# Table of minimum optical phonon frequency, shear modulus, mean nearest-neighbour distance and bulk modulus for crystals that contain caesium

The minimum optical phonon frequency, shear modulus, mean nearest-neighbour distance and bulk modulus shown here for 6 crystals that contain caesium come from PET-OMAD-S+D3(BJ) calculations run in UPET.

```
crystal       structure  min. optical phonon at Γ (cm⁻¹)  shear modulus (GPa)  mean nearest-neighbour distance (Å)  bulk modulus (GPa)
CsKNiF6           F-43m                            73.41                  8.1                                 2.06               21.26
CsKPdF6           F-43m                            62.53                  8.0                                 2.16               19.38
CsKPtF6           F-43m                            54.45                  8.0                                 2.19               19.68
CsRbSn2Cl6       P4/mmm                           -28.30                 10.6                                 2.94               26.22
Cs2Sn2Br3Cl3       P4mm                            16.56                 10.4                                 2.98               24.46
Cs2SnPbI6        Pmc2_1                            19.53                  7.7                                 3.22               17.23
```

The highest minimum optical phonon frequency in the table belongs to CsKNiF6, at 73.41 cm⁻¹, and the lowest minimum optical phonon frequency belongs to CsRbSn2Cl6, at -28.30 cm⁻¹. There is a general tendency here: the mean nearest-neighbour distance is mostly smaller where the minimum optical phonon frequency is higher.

Compare Cs2SnPbI6 with CsRbSn2Cl6. Although the minimum optical phonon frequency of Cs2SnPbI6 is higher (19.53 cm⁻¹ against -28.30 cm⁻¹), its mean nearest-neighbour distance is larger, at 3.22 Å against 2.94 Å. The series CsKNiF6 73.41 cm⁻¹, CsKPdF6 62.53 cm⁻¹, CsKPtF6 54.45 cm⁻¹ swaps one element for the next one down its group, and each time the minimum optical phonon frequency goes down.

Where you see a negative value in the phonon table, read it as an imaginary frequency. Any such mode tells us this form of the structure is not stable. These calculations don't settle whether all of the crystals can be made, and some have so far appeared only on paper.